On the minimum direct gaps of crystals that contain nitrogen

For 7 crystals that contain nitrogen, the table gives the minimum direct gaps. The values come from calculations with SCAN+rVV10, carried out in VASP. The crystal structures had been relaxed beforehand with a different method, HSE06. The formula alone fixes the mean atomic mass listed in the table.

```
crystal  structure  minimum direct gap (eV)  mean atomic mass (u)
MgCN2         R-3m                     4.97                 16.08
MgCN2     P6_3/mmc                     4.60                 16.08
AlBN2          R3m                     4.54                 16.45
ZrZnN2        P3m1                     3.11                 46.15
TaZn2N3     Cmc2_1                     2.76                 58.96
CdSiN2      Pna2_1                     2.51                 42.13
Mg3BN3      P4/mmm                     0.85                 17.96
```

The minimum direct gap ranges from 0.85 eV for Mg3BN3 to 4.97 eV for MgCN2 (R-3m). The mean atomic mass and the minimum direct gap broadly run in opposite directions. Compare ZrZnN2 with Mg3BN3. The mean atomic mass is 46.15 u for ZrZnN2 and 17.96 u for Mg3BN3. The minimum direct gap, however, is 3.11 eV for ZrZnN2 and 0.85 eV for Mg3BN3, so it is larger for ZrZnN2.